**The mean nearest-neighbour distance, band gap, density and formation energy of crystals that contain calcium**

The table below lists the mean nearest-neighbour distance, band gap, density and formation energy of 14 crystals that contain calcium, all calculated with r2SCAN in the unnamed plane-wave code.

```
crystal	mean nearest-neighbour distance (Å)	band gap (eV)	density (g/cm³)	formation energy (eV/atom)
SrCaTi2O6 (Cmmm)	2.07	2.30	4.573	-3.429
Ba2SrCaTi4O12 (I4/mmm)	2.12	2.23	5.344	-3.410
CaMnF6 (Fm-3m)	1.86	3.51	2.620	-3.287
SrCaGe2O6 (P4/mmm)	2.04	1.32	5.727	-2.429
CaBr2 (rutile)	2.90	5.00	3.284	-2.425
Ca2PtO4 (Pbam)	2.12	1.41	6.416	-2.213
SrCaO4 (I422)	1.84	3.25	4.212	-1.973
CaPb2Cl6 (I4/mmm)	2.76	3.18	4.219	-1.682
Ca3Zn2CdSe3S3 (P31m)	2.49	2.05	3.458	-1.455
CaCu2S2 (P-3m1)	2.46	1.62	4.495	-1.117
Ca3GeS (Pm-3m)	2.83	0.30	2.608	-1.095
Ca6SiBiN2 (Fm-3m)	2.62	0.00	3.719	-0.976
CaSn3S4 (Pm-3m)	2.89	0.00	4.495	-0.933
CaSi2 (CdI2 type)	2.61	0.00	2.486	-0.412
```

Sorting the crystals by formation energy reveals a general tendency for the band gap to be smaller where the formation energy is higher. The trend does not hold for every pair. For CaBr2 the formation energy is −2.425 eV/atom, higher than the −3.429 eV/atom of SrCaTi2O6, but the band gap of CaBr2 is 5.00 eV, which is larger than the 2.30 eV found for SrCaTi2O6. Likewise, CaPb2Cl6 does not follow the tendency when set beside SrCaGe2O6. Its formation energy of −1.682 eV/atom is higher than the −2.429 eV/atom of SrCaGe2O6, while its band gap, at 3.18 eV, is larger than the 1.32 eV of SrCaGe2O6. Comparing SrCaGe2O6 with CaBr2 is instructive here: their formation energy differs only slightly, −2.429 eV/atom against −2.425 eV/atom, while their band gap is clearly different, 1.32 eV against 5.00 eV.